Maximum zone-centre phonon frequency without LO shift and bulk modulus for crystals that contain tin

We calculated the maximum zone-centre phonon frequency without LO shift and bulk modulus of 10 crystals that contain tin at the PET-MAD-S 1.6 level with UPET 0.3.1. The values are listed in the table below.

```
crystal	structure	max. phonon at Γ, no LO shift (cm⁻¹)	bulk modulus (GPa)
Si8GeSnC10	R3m	924.7	196.7
Si5Sn	Amm2	502.4	76.8
Si7Sn5	Cm	464.9	62.0
Si2Ge7Sn	R3m	452.6	63.1
SiSnPb	Pm	415.0	46.2
SiGe4Sn	P3m1	378.3	61.0
CuAuSn2	Pnnm	213.3	82.0
MgCdSn3Se5	Cm	210.0	42.6
CuAu2Sn3	P6_3/mcm	192.3	81.9
Cu3Ag3Sn2	Pmm2	184.0	95.7
```

The maximum zone-centre phonon frequency without LO shift and the bulk modulus do not appear to be correlated in any obvious way for these crystals. The values of bulk modulus span the interval between 42.6 GPa, for MgCdSn3Se5, and 196.7 GPa, for Si8GeSnC10.